## Elastic constant C13, bulk modulus, transverse speed of sound and formation energy of crystals of space group R-3m

The table below lists the elastic constant C13, bulk modulus, transverse speed of sound and formation energy of 7 crystals of space group R-3m, all calculated with PET-OMAD-S in UPET 0.3.1.

| crystal | C13 (GPa) | bulk modulus (GPa) | transverse speed of sound (km/s) | formation energy (eV/atom) |
|---|---|---|---|---|
| Zr5C2N3 | 149 | 230.07 | 4.5 | −1.6099 |
| Zr4NbN5 | 196 | 252.55 | 4.2 | −1.8138 |
| Nb5CN4 | 232 | 294.97 | 4.1 | −1.0888 |
| Hf2Mo3N5 | 222 | 286.08 | 2.2 | −0.9215 |
| RbKH2 | 7 | 11.71 | 2.0 | −0.1977 |
| AlInBi2 | 43 | 47.43 | 1.4 | 0.1093 |
| Bi3Sb2Te5 | 46 | 46.64 | 1.2 | −0.0672 |

The lowest elastic constant C13 is found for RbKH2 (7 GPa), the highest elastic constant C13 for Nb5CN4 (232 GPa). In most cases, a higher elastic constant C13 goes together with a higher bulk modulus. This does not hold for Bi3Sb2Te5 compared with AlInBi2. With a higher elastic constant C13, 46 GPa versus 43 GPa, Bi3Sb2Te5 nonetheless has a lower bulk modulus, 46.64 GPa versus 47.43 GPa.